## Table of gap between filled and empty levels and maximum atomic spin moment for point defects in crystals that contain silicon

For 13 point defects in crystals that contain silicon, the gap between filled and empty levels and maximum atomic spin moment were calculated with PBE+D3, using CP2K, and the results are collected in the following table. Before the present calculations, all structures were relaxed with PBE.

```
crystal    crystal structure                                      defect  gap between filled and empty levels (eV)  max. spin moment of an atom (μB)
Si5GeN8                  I-4  Si vacancy (site 2 of 2), cell of 27 atoms                                      0.00                               0.7
BaSi6N8                 Imm2                   C-doped, cell of 30 atoms                                      0.75                               0.8
SiO2                  P3_221                   N-doped, cell of 27 atoms                                      1.07                               0.9
Ge2SiN4                I-42d                   C-doped, cell of 28 atoms                                      1.11                               0.8
Si3GeO8                   C2  Si vacancy (site 2 of 2), cell of 23 atoms                                      0.93                               1.0
Si4SnC5                 P3m1   C vacancy (site 3 of 5), cell of 29 atoms                                      0.00                               0.0
Si2GeN4                   Cc  Si vacancy (site 1 of 2), cell of 27 atoms                                      0.06                               0.8
Si3Ge3N8                  Pm                                     6.25% C                                      0.55                               0.8
Zn2SiO4                I-42d         Zn-on-Si antisite, cell of 28 atoms                                      0.00                               0.4
SiGe2PbO8                 C2                                     12.5% N                                      1.42                               1.0
Si3N4                  I-43d                   C-doped, cell of 28 atoms                                      1.07                               0.8
Si5SnC6                 P3m1            C interstitial, cell of 37 atoms                                      0.18                               0.8
Si2GeO6                   C2                                      25% Al                                      0.00                               0.3
```

A tendency can be seen in the table: a larger gap between filled and empty levels mostly comes with a larger maximum atomic spin moment. C-doped Ge2SiN4 and the Si vacancy in Si3GeO8 form an exception: with gap between filled and empty levels values of 1.11 eV and 0.93 eV, the maximum atomic spin moment of C-doped Ge2SiN4 (0.8 μB) is smaller than that of the Si vacancy in Si3GeO8 (1.0 μB).